For 9 crystals of space group C2, the Young's modulus, Debye temperature, maximum zone-centre phonon frequency without LO shift and minimum optical phonon frequency were calculated with PET-OMat-S using UPET, and the results are collected in the following table.

```
crystal       Young's modulus (GPa)  elastic Debye temperature (K)  max. phonon at Γ, no LO shift (cm⁻¹)  min. optical phonon at Γ (cm⁻¹)
Cu6HS2Cl                       46.8                            240                               1224.74                            40.60
Al3GaOs2                      253.7                            426                                441.85                           110.93
TaWSi2Ge2                     244.4                            409                                385.56                           111.91
HfTi3Si4Ge4                   209.3                            483                                363.26                            80.08
Zr2Ti2Si5Ge3                  203.2                            511                                357.86                           108.56
In2SeS2                        52.1                            224                                300.48                            47.73
Zn4Hg2Te4SeS                   50.3                            192                                239.15                            22.92
Cd4Bi6ICl                      13.6                             86                                171.13                            11.34
In4CuAuSn4                     36.0                            148                                153.00                            33.60
```

In general, the minimum optical phonon frequency is higher where the Young's modulus is higher, with some exceptions. A case that does not fit is that of Al3GaOs2 and TaWSi2Ge2. The Young's modulus is 253.7 GPa for Al3GaOs2 and 244.4 GPa for TaWSi2Ge2, and the minimum optical phonon frequency is 110.93 cm⁻¹ and 111.91 cm⁻¹, so the crystal with the higher Young's modulus here has the lower minimum optical phonon frequency. The values of minimum optical phonon frequency span the interval between Cd4Bi6ICl, at 11.34 cm⁻¹, and TaWSi2Ge2, at 111.91 cm⁻¹.